For this report, the formation energy, volume per atom and density of 9 crystals that contain tantalum were calculated with MACE-MPA-0+D3(BJ) using MACE, and the results are collected in the following table. The mean atomic mass in the table is not a result of the calculations, since it follows directly from the chemical formula.

| crystal | structure | formation energy (eV/atom) | mean atomic mass (u) | volume per atom (Å³) | density (g/cm³) |
|---|---|---|---|---|---|
| LiTaO3 | P4/mbm | -2.817 | 47.18 | 11.44 | 6.848 |
| SrLi2Ta2O7 | I4/mmm | -3.015 | 47.95 | 12.03 | 6.621 |
| NaLiTa2O6 | Cmmm | -2.833 | 48.78 | 11.73 | 6.905 |
| Y3TaO7 | Cmmm | -3.586 | 50.88 | 13.63 | 6.200 |
| Ca2TaBiO6 | C2/m | -2.769 | 56.61 | 14.08 | 6.675 |
| TaCl4 | C2/m | -1.524 | 64.55 | 24.62 | 4.353 |
| Sr2TaBiO6 | C2/m | -2.780 | 66.12 | 14.97 | 7.333 |
| ScTaPb2O6 | Pmm2 | -2.557 | 73.63 | 13.87 | 8.814 |
| Ba2TaBiO6 | C2/m | -2.775 | 76.06 | 16.03 | 7.879 |

In most cases, the crystals with a larger volume per atom are also the ones whose formation energy is higher, so the two properties tend to rise together. An example that breaks the trend is Y3TaO7, whose volume per atom of 13.63 Å³ is larger than the 11.44 Å³ of LiTaO3, but whose formation energy of -3.586 eV/atom is lower than the -2.817 eV/atom of LiTaO3. The crystals Sr2TaBiO6 and ScTaPb2O6 break the pattern as well, since Sr2TaBiO6 combines the larger volume per atom of the two (14.97 Å³ vs. 13.87 Å³) with a lower formation energy (-2.780 eV/atom vs. -2.557 eV/atom). Although the volume per atom of Y3TaO7 (13.63 Å³) is almost equal to that of ScTaPb2O6 (13.87 Å³), the two crystals differ clearly in formation energy, with -3.586 eV/atom and -2.557 eV/atom. Moving down the group in Ca2TaBiO6 -2.769 eV/atom, Sr2TaBiO6 -2.780 eV/atom, Ba2TaBiO6 -2.775 eV/atom, where only one element is varied, the formation energy does not follow a consistent direction.